### The densities of states near the Fermi level of crystals of space group C2/m that contain nitrogen

This table holds calculated values, not measured ones: the densities of states near the Fermi level of 12 crystals of space group C2/m that contain nitrogen, obtained with PBE in FLEUR MaX-R8.1. The geometries were fixed in advance by a relaxation with PBEsol, and these calculations used them as they were. The column for mean atomic mass needs no calculation. It follows from the formula of each crystal.

| crystal | mean atomic mass (u) | DOS within 0.2 eV of the Fermi level (states/eV per atom) |
|---|---|---|
| Hf3NbN4 | 86 | 0.32 |
| Ta2Ru2CN3 | 77 | 0.44 |
| Ta2Mo2CN3 | 76 | 0.22 |
| Ta2Nb2CN3 | 75 | 0.31 |
| Ta2Nb2CrN5 | 67 | 0.40 |
| Ta2Nb2VN5 | 67 | 0.47 |
| Ta2Cr2CN3 | 65 | 0.37 |
| Ta2V2CN3 | 65 | 0.44 |
| TaNb3N4 | 64 | 0.43 |
| Hf2Ti3N5 | 57 | 0.40 |
| Zr5CN4 | 52 | 0.30 |
| Ti4CN3 | 31 | 0.36 |

Knowing the mean atomic mass of a crystal in this table tells me little about its density of states near the Fermi level. The highest density of states near the Fermi level in the table belongs to Ta2Nb2VN5, at 0.47 states/eV per atom, and the lowest to Ta2Mo2CN3, at 0.22 states/eV per atom.